**Lattice parameter a, Fermi velocity and product of resistivity and mean free path computed for crystals of space group P6/mmm**

Values of lattice parameter a, Fermi velocity and product of resistivity and mean free path for 11 crystals of space group P6/mmm follow. They were calculated with r2SCAN in VASP.

| crystal | a (Å) | mean Fermi velocity (×10⁵ m/s) | resistivity × mean free path (×10⁻¹⁶ Ω m²) |
|---|---|---|---|
| TaC2 | 3.2454 | 7.9 | 4.65 |
| MoB2 | 3.0191 | 6.7 | 5.23 |
| AlP2 | 4.0605 | 12.7 | 5.63 |
| NbP2 | 4.1424 | 6.8 | 5.92 |
| ZrP2 | 4.0810 | 7.8 | 7.10 |
| ZrC2 | 3.2242 | 8.6 | 7.25 |
| MgB2 | 3.0687 | 8.8 | 9.19 |
| Al2Mo | 4.3867 | 4.0 | 10.26 |
| LaRu2 | 4.1555 | 3.5 | 13.02 |
| LaPd2 | 4.5187 | 4.6 | 16.39 |
| LaGa2 | 4.2932 | 5.2 | 18.58 |

A larger lattice parameter a tends to go with a larger product of resistivity and mean free path, with some exceptions. AlP2 is an exception: its lattice parameter a is larger than that of MgB2 (4.0605 Å against 3.0687 Å), yet its product of resistivity and mean free path is smaller (5.63 ×10⁻¹⁶ Ω m² against 9.19 ×10⁻¹⁶ Ω m²).